Calculated effective electron mass and Debye temperature for 6 crystals that contain chlorine follow. Method: vdW-DF-cx, program: SIESTA.

\begin{tabular}{lrrr}
\hline
crystal & structure & electron mass (mₑ) & elastic Debye temperature (K) \\
\hline
CsRb3Cl4 & Im-3m & 0.4 & 210.7 \\
LiNbCl6 & R-3 & 1.5 & 262.0 \\
LaYCl6 & P-6 & 4.4 & 271.1 \\
K5ICl4 & R-3m & 0.4 & 203.3 \\
Cs3RbCl4 & Im-3m & 0.4 & 191.1 \\
Cs3BrCl2 & Immm & 0.4 & 127.5 \\
\hline
\end{tabular}

- LaYCl6 has the highest Debye temperature, 271.1 K. Cs3BrCl2 has the lowest, 127.5 K.
- The table shows a tendency for effective electron mass to follow Debye temperature. Crystals with a higher Debye temperature mostly have a larger effective electron mass.
- The 3 crystals that contain caesium have a mean Debye temperature of 176.4 K. The others average 245.5 K.